The data set covers 7 crystals of space group P3m1 that contain tin. Their Fermi velocities are computed values, from PBE calculations run in GPAW 26.7.0. Before these calculations, all geometries had been optimised using PBEsol. The mean atomic mass is not a calculated result. It follows directly from the chemical formula.

| crystal | mean atomic mass (u) | mean Fermi velocity (×10⁵ m/s) |
|---|---|---|
| NiAuPdSn | 120 | 4.76 |
| HfSnSO | 86 | 3.47 |
| AgAuPdSn | 132 | 7.75 |
| MnSnSbN | 77 | 3.66 |
| TiSnSe | 82 | 4.12 |
| MnSnBiN | 99 | 3.60 |
| SnTeSe | 108 | 6.91 |

As a rule, though not without exception, a higher mean atomic mass is accompanied by a higher Fermi velocity in this set. HfSnSO and MnSnSbN go against this tendency. The mean atomic mass of HfSnSO is higher (86 u compared with 77 u), but its Fermi velocity, at 3.47 ×10⁵ m/s, is lower than the 3.66 ×10⁵ m/s of MnSnSbN. The values of Fermi velocity span from 3.47 ×10⁵ m/s (HfSnSO) up to 7.75 ×10⁵ m/s (AgAuPdSn).